Calculated formation energy and volume per atom of crystals that contain indium

Here I collect 11 crystals that contain indium together with their formation energy and volume per atom. All values come from my own PBEsol calculations in Quantum ESPRESSO 7.5.

| crystal | formation energy (eV/atom) | volume per atom (Å³) |
|---|---|---|
| NbVIn2O8 (P2) | −2.198 | 11.5 |
| Sc2AlInN4 (P4mm) | −1.251 | 10.9 |
| InCuSnO4 (Imma) | −1.238 | 12.7 |
| Al4GaInN6 (P3m1) | −1.046 | 11.4 |
| YScIn2N4 (C2/m) | −0.904 | 12.6 |
| GaIn2Cu3Se6 (P-4m2) | −0.412 | 23.1 |
| AlGa2In3N6 (P3m1) | −0.384 | 13.2 |
| Ti12In2SiSn (P-6m2) | −0.289 | 16.8 |
| InAg3O2 (R-3m) | −0.173 | 18.3 |
| GaIn2As2N (P3m1) | −0.059 | 21.8 |
| InSb (rock salt) | 0.007 | 27.5 |

If I compare two crystals from the table, the one with the higher formation energy more often than not has the larger volume per atom. I would point to Ti12In2SiSn and GaIn2Cu3Se6 as a case that goes against this. Although Ti12In2SiSn has the higher formation energy (−0.289 eV/atom, compared with −0.412 eV/atom), its volume per atom (16.8 Å³) is smaller than that of GaIn2Cu3Se6 (23.1 Å³). Of the crystals in the table, 3 contain aluminium. Their mean volume per atom is 11.8 Å³, against 18.0 Å³ for the remaining ones.